# Elastic constant C11, Young's modulus, bulk modulus and Poisson's ratio across a set of crystals that contain aluminium

For 14 crystals that contain aluminium we list here the elastic constant C11, Young's modulus, bulk modulus and Poisson's ratio, which were obtained from calculations with PET-OMat-S, carried out in UPET.

| crystal | C11 (GPa) | Young's modulus (GPa) | bulk modulus (GPa) | Poisson's ratio |
|---|---|---|---|---|
| AlMo2N3 (R32) | 405 | 295.48 | 297 | 0.33 |
| Ta5Al2C3 (R-3m) | 355 | 310.67 | 205 | 0.25 |
| Al3Co2Ir (P4/mmm) | 297 | 275.03 | 190 | 0.26 |
| AlCo (CsCl type) | 260 | 256.08 | 176 | 0.26 |
| NbAl2Ru (I-4m2) | 207 | 124.34 | 174 | 0.38 |
| Al2In3BN6 (P31m) | 252 | 203.66 | 160 | 0.29 |
| TiAlCoNi (P4mm) | 193 | 155.03 | 155 | 0.33 |
| AlAgO2 (R-3m) | 282 | 175.02 | 151 | 0.31 |
| AlNiCu3 (R3m) | 214 | 138.31 | 141 | 0.34 |
| AlGa2P2N (I-4m2) | 186 | 142.69 | 95 | 0.25 |
| AlGeP (P3m1) | 141 | 114.36 | 72 | 0.24 |
| GaAlAs2 (P3m1) | 120 | 97.47 | 63 | 0.24 |
| AlGa6Sb4As3 (R3m) | 94 | 75.38 | 50 | 0.25 |
| Al4GaSb5 (R3m) | 91 | 70.63 | 48 | 0.26 |

The elastic constant C11 and the Young's modulus tend to go together: where the elastic constant C11 is higher, the Young's modulus is mostly higher as well. The tendency does not hold everywhere. Compared with AlGa2P2N, NbAl2Ru has the higher elastic constant C11 (207 GPa against 186 GPa) but a Young's modulus that is lower, 124.34 GPa against 142.69 GPa. Averaged over the 4 crystals that contain gallium, the elastic constant C11 comes to 123 GPa, compared with 261 GPa for the remainder. The elastic constants C11 range from 91 GPa for Al4GaSb5 up to 405 GPa for AlMo2N3.